**Net spin moment per atom and formation energy of crystals of space group I4/mmm**

The table below lists the net spin moment per atom and formation energy of 11 crystals of space group I4/mmm, calculated with PBEsol in VASP.

```
crystal         net moment per atom (μB)  formation energy (eV/atom)
BaMnBiP                            0.000                     -0.6090
MnCd2O4                            0.000                     -1.2407
Ba2CuWO6                           0.086                     -2.3549
Rb3RuF6                            0.100                     -2.2701
Na2CuO2                            0.200                     -1.0705
CrNi3                              0.292                     -0.0208
ZrGa2Fe2                           0.804                     -0.2929
Mn2CoNi12Pd                        0.954                     -0.0176
LuFe2Pb2                           0.968                      0.1864
Mn2Fe2Co10NiPd                     1.340                      0.0568
Fe3Co5                             1.926                      0.0455
```

In general, the formation energy tends to be higher where the net spin moment per atom is larger, though not in every case. Rb3RuF6 goes against this trend. Its net spin moment per atom is larger than that of BaMnBiP, 0.100 μB against 0.000 μB. Yet its formation energy is lower, -2.2701 eV/atom against -0.6090 eV/atom. The 3 crystals that contain oxygen have a mean formation energy of -1.5554 eV/atom, and the others one of -0.3652 eV/atom.